# Crystals of space group I4_1/amd: volume per atom and elastic constant C12

The table below lists the calculated volume per atom and elastic constant C12 of 11 crystals of space group I4_1/amd. All values were obtained with SevenNet-l3i5 in SevenNet.

```
crystal  volume per atom (Å³)  C12 (GPa)
YPO4                     12.3       31.1
HfGeO4                   11.8       77.9
ZnCuO2                    9.8      146.5
YAsO4                    13.6       40.0
Cu2SiO4                  11.1      136.1
BSbO4                     9.3       -6.4
V2N                      10.5      189.9
CeNO4                    12.0        6.2
LiInS2                   19.4       31.7
CeSnO4                   15.5       68.0
YInN2                    14.0       81.7
```

In this table, the elastic constant C12 and the volume per atom show no clear relation to each other.